## Table of work function, mean nearest-neighbour distance and net spin moment per atom for films with (11-20) faces

Here are 10 films with (11-20) faces with their work function, mean nearest-neighbour distance and net spin moment per atom. The values were calculated with PBEsol, using VASP.

```json
[
  {"crystal": "V2Cr3B10(11-20)", "crystal structure": "–", "film": "7 Å, V at the surface", "work function (eV)": 5.32, "mean nearest-neighbour distance (Å)": 1.87, "net moment per atom (μB)": 0.06},
  {"crystal": "NiCu(11-20)", "crystal structure": "WC type", "film": "6.2 Å", "work function (eV)": 4.65, "mean nearest-neighbour distance (Å)": 2.38, "net moment per atom (μB)": 0.18},
  {"crystal": "NiPd(11-20)", "crystal structure": "WC type", "film": "8.0 Å", "work function (eV)": 4.80, "mean nearest-neighbour distance (Å)": 2.44, "net moment per atom (μB)": 0.55},
  {"crystal": "NiPt(11-20)", "crystal structure": "R-3m", "film": "5.4 Å", "work function (eV)": 5.11, "mean nearest-neighbour distance (Å)": 2.49, "net moment per atom (μB)": 0.58},
  {"crystal": "Ni(11-20)", "crystal structure": "hcp", "film": "4.9 Å", "work function (eV)": 4.55, "mean nearest-neighbour distance (Å)": 2.37, "net moment per atom (μB)": 0.70},
  {"crystal": "MgFeO2(11-20)", "crystal structure": "R-3m", "film": "5.9 Å", "work function (eV)": 3.27, "mean nearest-neighbour distance (Å)": 2.00, "net moment per atom (μB)": 1.00},
  {"crystal": "CoPd(11-20)", "crystal structure": "WC type", "film": "9.3 Å", "work function (eV)": 4.60, "mean nearest-neighbour distance (Å)": 2.43, "net moment per atom (μB)": 1.11},
  {"crystal": "CoRh(11-20)", "crystal structure": "R-3m", "film": "7.8 Å", "work function (eV)": 4.49, "mean nearest-neighbour distance (Å)": 2.45, "net moment per atom (μB)": 1.13},
  {"crystal": "MnSiSb2(11-20)", "crystal structure": "P3m1", "film": "4.0 Å", "work function (eV)": 4.65, "mean nearest-neighbour distance (Å)": 2.55, "net moment per atom (μB)": 1.23},
  {"crystal": "EuZn2AsP(11-20)", "crystal structure": "P3m1", "film": "8.2 Å", "work function (eV)": 3.25, "mean nearest-neighbour distance (Å)": 2.50, "net moment per atom (μB)": 1.40}
]
```

The net spin moment per atom is largest for EuZn2AsP(11-20) (1.40 μB) and smallest for V2Cr3B10(11-20) (0.06 μB). As a rough guide, the crystals whose net spin moment per atom is larger are mostly the ones whose work function is smaller. Compare MnSiSb2(11-20) with MgFeO2(11-20): the net spin moment per atom is 1.23 μB for MnSiSb2(11-20) and 1.00 μB for MgFeO2(11-20), so MnSiSb2(11-20) has the larger net spin moment per atom. Even so, its work function of 4.65 eV is larger than the 3.27 eV of MgFeO2(11-20). The 4 crystals that contain nickel have a mean net spin moment per atom of 0.50 μB, the others one of 0.99 μB.